**The minimum direct gap, mean nearest-neighbour distance and surface energy of films that contain silicon**

We computed the minimum direct gap, mean nearest-neighbour distance and surface energy of 15 films that contain silicon at the PBE level in the unnamed plane-wave code, and the table gathers the values.

| crystal | crystal structure | film | minimum direct gap (eV) | mean nearest-neighbour distance (Å) | surface energy (J/m²) |
|---|---|---|---|---|---|
| SiGeN2O(010) | Cm | 4.5 Å | 0.750 | 1.69 | 1.940 |
| TiSiC2(11-20) | P3m1 | 6.4 Å | 0.860 | 1.89 | 1.929 |
| SiO2(010) | Pna2_1 | 17.8 Å | 3.818 | 1.61 | 1.871 |
| Ga2SiGeO7(010) | Cm | 8.1 Å | 2.026 | 1.75 | 1.321 |
| HfSiO4(110) | I4_1/amd | 11.7 Å | 4.497 | 1.73 | 1.184 |
| Y2Si2O7(110) | C2/m | 5.4 Å | 3.699 | 1.74 | 1.013 |
| SiGeO4(100) | Cmmm | 15.3 Å | 2.523 | 1.80 | 1.008 |
| Si3PbC4(11-20) | P3m1 | 8.1 Å | 0.325 | 1.85 | 0.965 |
| ZnSiN2(11-20) | P3m1 | 13.8 Å | 0.871 | 1.78 | 0.831 |
| Si3Ge2Sn2C3(11-20) | R3m | 3.6 Å | 0.758 | 2.00 | 0.640 |
| Si2GeSnC2(11-20) | P3m1 | 3.5 Å | 0.874 | 1.93 | 0.623 |
| Mg4SiGe(101) | P4/mmm | 14.5 Å | 0.429 | 2.73 | 0.569 |
| TiSiO4(100) | Cmmm | 12.6 Å | 1.393 | 1.79 | 0.535 |
| SiGe6C(11-20) | P3m1 | 3.9 Å | 0.517 | 2.21 | 0.522 |
| K2SiPbTe4(010) | C2/m | 6.3 Å | 0.169 | 2.90 | 0.110 |

Looking at the minimum direct gap, the largest value belongs to HfSiO4(110) (4.497 eV) and the smallest to K2SiPbTe4(010) (0.169 eV). As a rule, though not a strict one, the mean nearest-neighbour distance decreases as the minimum direct gap increases. SiGeO4(100) and SiGeN2O(010) run against this pattern. SiGeO4(100) has the larger minimum direct gap (2.523 eV vs. 0.750 eV), and still its mean nearest-neighbour distance, 1.80 Å, is larger than the 1.69 Å found for SiGeN2O(010). The 7 crystals that contain oxygen have a mean minimum direct gap of 2.672 eV, compared with 0.600 eV for the rest.